The transverse speed of sound, Poisson's ratio and longitudinal speed of sound given below for 7 crystals that contain platinum were obtained from BEEF-vdW calculations performed with VASP.

| crystal | structure | transverse speed of sound (km/s) | Poisson's ratio | longitudinal speed of sound (km/s) |
|---|---|---|---|---|
| PtSe | rock salt | 1.60 | 0.38 | 3.6 |
| Pt4Se3S | Pm-3m | 1.61 | 0.38 | 3.7 |
| Pt2SeS | P4/mmm | 1.63 | 0.38 | 3.7 |
| Pt4SeS3 | Pm-3m | 1.66 | 0.38 | 3.8 |
| PtS | rock salt | 1.69 | 0.39 | 3.9 |
| Ti4Pd3PtGe4 | P-43m | 2.43 | 0.34 | 5.0 |
| TaPt | P4/mmm | 2.43 | 0.30 | 4.5 |

A mean transverse speed of sound of 1.62 km/s is found for the 4 crystals that contain selenium, and a mean of 2.18 km/s for all others. The transverse speed of sound and the longitudinal speed of sound are positively correlated in this set, in that a higher transverse speed of sound usually goes together with a higher longitudinal speed of sound.